# Crystals of space group P-4m2: calculated minimum direct gaps

This table contains 7 crystals of space group P-4m2. Their minimum direct gaps were computed in VASP with HSEsol. Prior to these calculations, all structures were relaxed with LDA. The mean atomic mass in the table is not a result of the calculations but follows from the formula.

| crystal | mean atomic mass (u) | minimum direct gap (eV) |
|---|---|---|
| NbAlO4 | 31 | 3.6 |
| ScNbO4 | 34 | 3.5 |
| YNbO4 | 41 | 3.4 |
| LaNbO4 | 49 | 3.3 |
| MgHgSe2 | 96 | 1.5 |
| ZnHgSe2 | 106 | 0.9 |
| HgCdSe2 | 118 | 0.6 |

When the crystals are sorted by minimum direct gap, their order is exactly the reverse of the order by mean atomic mass. For the 4 entries that contain niobium, the mean minimum direct gap comes to 3.5 eV. The other entries give a mean of 1.0 eV.